**Table of transverse speed of sound, band gap and density of states near the Fermi level for crystals of three elements**

I calculated the transverse speed of sound, band gap and density of states near the Fermi level of 12 crystals of three elements with PBE, using VASP, and put the results in the table below.

```
crystal      structure  transverse speed of sound (km/s)  band gap (eV)  DOS within 0.2 eV of the Fermi level (states/eV per atom)
MnPtAs    half-Heusler                             1.343          0.000                                                       0.28
SrHgN         P4_2/mmc                             1.659          0.000                                                       0.30
ZrHfSi2         P4/mmm                             2.566          0.000                                                       0.24
TaNiSi    half-Heusler                             2.703          0.000                                                       0.74
AlNiCu            P3m1                             2.811          0.000                                                       0.55
AgIrRu2           Pmmm                             2.861          0.000                                                       1.18
Ni2RuSi6        I4/mmm                             3.006          0.000                                                       0.31
TaNiO4            Cmmm                             3.135          0.000                                                       0.33
CaCuO2          P4/mmm                             3.653          0.000                                                       0.18
Ti3AuC           Pm-3m                             3.726          0.000                                                       0.53
Ti2NCl           P-6m2                             4.715          0.000                                                       0.50
Zr4C3N           Pm-3m                             5.081          0.000                                                       0.20
```

Zr4C3N has the highest transverse speed of sound in the table at 5.081 km/s, and MnPtAs has the lowest transverse speed of sound at 1.343 km/s. The transverse speed of sound tells you little about the density of states near the Fermi level in this table. I don't see a consistent pattern. With a transverse speed of sound of 2.811 km/s for AlNiCu and 2.861 km/s for AgIrRu2, the two are close, yet the density of states near the Fermi level comes out at 0.55 states/eV per atom and 1.18 states/eV per atom. The mean transverse speed of sound is 3.818 km/s among the 3 crystals that contain nitrogen, against 2.867 km/s among those that don't.